For this report I calculated the distance to the site's neighbours, density of states near the Fermi level and change in volume per atom of 8 barium-doped crystals, using PBEsol in GPAW 26.7.0, and the results are gathered in the table below.

```
crystal     crystal structure                      defect  mean distance to neighbours (Å)  DOS within 0.4 eV of the Fermi level (states/eV per atom)  change in volume (%)
LaCeRu4                 F-43m  Ba-doped, cell of 24 atoms                            3.265                                                       1.44                  2.03
La2CuSi3                P-6m2  Ba-doped, cell of 24 atoms                            3.268                                                       0.55                  1.99
LaCeFe2Si2               P4mm  Ba-doped, cell of 24 atoms                            3.292                                                       1.39                  2.39
KCu4Se3                P4/mmm  Ba-doped, cell of 32 atoms                            3.352                                                       0.36                 −0.20
SrPd2Ge2               I4/mmm  Ba-doped, cell of 25 atoms                            3.441                                                       0.55                  1.44
SrAl4                  I4/mmm  Ba-doped, cell of 25 atoms                            3.495                                                       0.29                  1.10
CsFe2SiAs                I4mm  Ba-doped, cell of 25 atoms                            3.571                                                       0.81                 −2.41
CsRb3                   Fm-3m  Ba-doped, cell of 32 atoms                            4.772                                                       0.99                 −1.92
```

Broadly speaking, the distance to the site's neighbours falls as the change in volume per atom rises, though there are some exceptions. Ba-doped LaCeFe2Si2 and Ba-doped LaCeRu4 are a case where the tendency fails, since Ba-doped LaCeFe2Si2 has the larger change in volume per atom (2.39 % compared with 2.03 %) but a distance to the site's neighbours that is larger (3.292 Å compared with 3.265 Å).

Taking the 3 crystals that contain lanthanum on their own gives a mean distance to the site's neighbours of 3.275 Å, while the rest of the table averages 3.726 Å. Ba-doped CsRb3 comes out with the largest distance to the site's neighbours in the table, 4.772 Å, whilst Ba-doped LaCeRu4 has the smallest distance to the site's neighbours, 3.265 Å.